## Poisson's ratio, Debye temperature and bulk modulus of crystals that contain oxygen

This table covers 13 crystals that contain oxygen. For each crystal it gives the Poisson's ratio, Debye temperature and bulk modulus. The values come from calculations with PBEsol in VASP.

```
crystal       structure  Poisson's ratio  elastic Debye temperature (K)  bulk modulus (GPa)
Mg2ZnO3          P2_1/m           0.2501                          722.8                 169
Ge2SnO6              C2           0.2918                          235.2                  28
SrCaNb2O6        P4/mmm           0.3209                          545.1                 191
BaSrNiMoO6        F-43m           0.2863                          496.0                 153
Ta2ZnO6        P4_2/mnm           0.3152                          468.7                 201
Sr2LuFeO6         Fm-3m           0.2984                          477.0                 159
Al2Cu2S3O            Pm           0.3226                          405.3                  91
TlTcO4           I4_1/a           0.3448                          155.9                  25
RuWO4              Cmmm           0.3211                          538.2                 281
Y2Ti4AgAuO12         Pm           0.3483                          306.2                  79
ScPO4              Cmmm           0.2641                          873.0                 227
ZnCdO2             P3m1           0.4025                          275.9                 116
BaMg3O4           Pm-3m           0.2637                          533.6                 111
```

The highest bulk modulus in the table belongs to RuWO4, at 281 GPa. The lowest belongs to TlTcO4, at 25 GPa. As a rule, a higher Debye temperature goes with a higher bulk modulus in this table. An exception is BaMg3O4. Its Debye temperature of 533.6 K is higher than the 468.7 K of Ta2ZnO6. Its bulk modulus of 111 GPa is lower than the 201 GPa of Ta2ZnO6. RuWO4 and BaMg3O4 have nearly the same Debye temperature: 538.2 K and 533.6 K. Their bulk moduli differ clearly: 281 GPa and 111 GPa. These calculations do not settle whether each crystal can be made. Several may exist only on paper.